## Calculated electron affinity, band gap and ionisation energy of films that contain oxygen

The calculations cover 12 films that contain oxygen. They were run with LDA in SIESTA 5.4.2. The table collects the resulting electron affinity, band gap and ionisation energy. The crystal structures were relaxed beforehand with PBE.

| crystal | crystal structure | film | electron affinity (eV) | band gap (eV) | ionisation energy (eV) |
|---|---|---|---|---|---|
| Y2O3(0001) | R-3c | 10.1 Å | 0.8 | 2.9 | 3.73 |
| MgZnO2(11-20) | P3m1 | 8.2 Å | 3.8 | 2.1 | 5.94 |
| CaZrO3(100) | Pnma | 11.6 Å | 2.4 | 3.8 | 6.22 |
| In2O3(100) | C2/m | 6.4 Å | 5.9 | 0.9 | 6.75 |
| Ag2SO4(001) | Fddd | 6.1 Å | 5.1 | 1.7 | 6.76 |
| MgCO3(110) | Pnma | 4.7 Å | 2.9 | 3.9 | 6.81 |
| LiTaO3(11-20) | R3c | 10.4 Å | 3.6 | 3.3 | 6.86 |
| ZnSnO3(11-20) | R3c | 8.0 Å | 6.2 | 0.8 | 7.03 |
| AlInO3(100) | C2/m | 6.4 Å | 4.7 | 2.3 | 7.07 |
| GeO2(001) | rutile | 4.4 Å | 6.8 | 0.3 | 7.10 |
| ZrO2(100) | Pca2_1 | 5.3 Å | 3.9 | 3.6 | 7.47 |
| Ga2Ge2O7(001) | C2/c | 9.3 Å | 5.0 | 2.6 | 7.62 |

Crystals with a larger band gap mostly have a smaller electron affinity. This is a tendency, not a strict rule. One exception is MgCO3(110) against Y2O3(0001). MgCO3(110) has the larger band gap (3.9 eV against 2.9 eV). Yet its electron affinity is larger: 2.9 eV against 0.8 eV. The largest band gap in the table is that of MgCO3(110). The smallest is that of GeO2(001).